# Computed Poisson's ratio, Young's modulus and elastic constant C13 of crystals that contain gadolinium

Using MACE with MACE-MPA-0, we calculated the Poisson's ratio, Young's modulus and elastic constant C13 of 10 crystals that contain gadolinium, and the results are collected in the table.

```
crystal  structure  Poisson's ratio  Young's modulus (GPa)  C13 (GPa)
LaGdSO2       P3m1            0.281                    137         68
GdAl3Ni       I4mm            0.252                    125         60
GdGaGe       P-6m2            0.251                    114         49
GdAlHg    P6_3/mmc            0.224                    105         42
GdZnTl    P6_3/mmc            0.220                     94         32
GdLuO3        P3m1            0.389                    102        102
GdTlHg    P6_3/mmc            0.303                     56         26
EuGdO2         R3m            0.303                     88         49
KGdTe2        R-3m            0.258                     39         18
Gd2YO2      I4/mmm            0.305                     70         39
```

Among all entries, GdLuO3 shows the highest elastic constant C13 (102 GPa) and KGdTe2 the lowest (18 GPa). Crystals with a higher elastic constant C13 mostly have a higher Young's modulus as well, though not without exceptions. Consider GdLuO3 and GdAl3Ni. Although the elastic constant C13 of GdLuO3 is higher (102 GPa against 60 GPa), its Young's modulus is lower: 102 GPa against 125 GPa.